Computed density of states near the Fermi level, density and mean nearest-neighbour distance for crystals that contain molybdenum

For 9 crystals that contain molybdenum, the density of states near the Fermi level, density and mean nearest-neighbour distance given below were calculated at the WC level using GPAW. The mean atomic mass requires no calculation beyond the formula and is given for reference.

```
crystal,structure,DOS within 0.2 eV of the Fermi level (states/eV per atom),density (g/cm³),mean atomic mass (u),mean nearest-neighbour distance (Å)
NbMo,R-3m,0.90,9.31,94.43,2.7152
Al2Mo,P4/mmm,0.50,4.42,49.97,2.6483
WMo,Cmmm,0.54,14.89,139.90,2.7262
Al5Mo,R32,0.26,4.19,38.48,2.7146
TiMoGe4,P4/mmm,0.38,7.86,72.39,2.7101
ZrMoSi3Ge,Amm2,0.40,6.28,57.34,2.6984
ZrMo2,cubic Laves,0.56,8.77,94.37,2.8198
K2MoCl6,Fm-3m,0.57,2.75,42.98,2.6107
TaWMo2As4,P-6m2,1.04,8.75,107.05,2.4713
```

Of all entries, the density is highest for WMo, at 14.89 g/cm³, and lowest for K2MoCl6, at 2.75 g/cm³. As a rule, though not without exception, the crystals with a higher mean atomic mass also show a higher density. The tendency does not hold for K2MoCl6 compared with Al5Mo. Although the mean atomic mass of K2MoCl6 is higher, 42.98 u as opposed to 38.48 u, its density of 2.75 g/cm³ is lower than the 4.19 g/cm³ of Al5Mo. The lower density of K2MoCl6 relative to Al5Mo arises despite its heavier atoms. The explanation lies wholly in the space each atom occupies: 26.0 Å³ for K2MoCl6 and 15.3 Å³ for Al5Mo.